# The band gap, effective electron mass and formation energy of crystals that contain zinc from calculation

Gathered in the table are 7 crystals that contain zinc, together with their band gap, effective electron mass and formation energy as calculated with GPAW 26.7.0 using PBE. The mean atomic mass given in the table is not a calculated result but follows directly from the chemical formula.

```
crystal	band gap (eV)	electron mass (mₑ)	mean atomic mass (u)	formation energy (eV/atom)
Mg2Zn2Ge3SnO12 (R3)	2.41	0.26	35.40	-1.80
Zn2WMoO8 (I-4)	2.62	1.12	44.88	-1.77
Zn4GeSn3O12 (Cm)	1.56	0.30	44.11	-1.37
Mg5Zn3SeS7 (P3m1)	1.96	0.24	38.82	-1.17
Zn6TeSO4 (Cm)	0.93	0.13	51.33	-1.06
Zn3BeS4 (P3m1)	2.50	0.21	41.67	-0.84
Ca3Zn6BiAs3P2 (P31m)	0.33	0.14	67.21	-0.59
```

The data suggest that the effective electron mass is generally smaller in crystals whose formation energy is higher. A counterexample is provided by Zn2WMoO8, whose formation energy is higher than that of Mg2Zn2Ge3SnO12 (-1.77 eV/atom against -1.80 eV/atom) while its effective electron mass is larger (1.12 mₑ against 0.26 mₑ).

A similar formation energy does not guarantee a similar effective electron mass: Mg2Zn2Ge3SnO12 and Zn2WMoO8, with -1.80 eV/atom and -1.77 eV/atom, have effective electron masses of 0.26 mₑ and 1.12 mₑ. Zn6TeSO4 has the smallest effective electron mass in the table, 0.13 mₑ, whereas that of Zn2WMoO8, 1.12 mₑ, is the largest.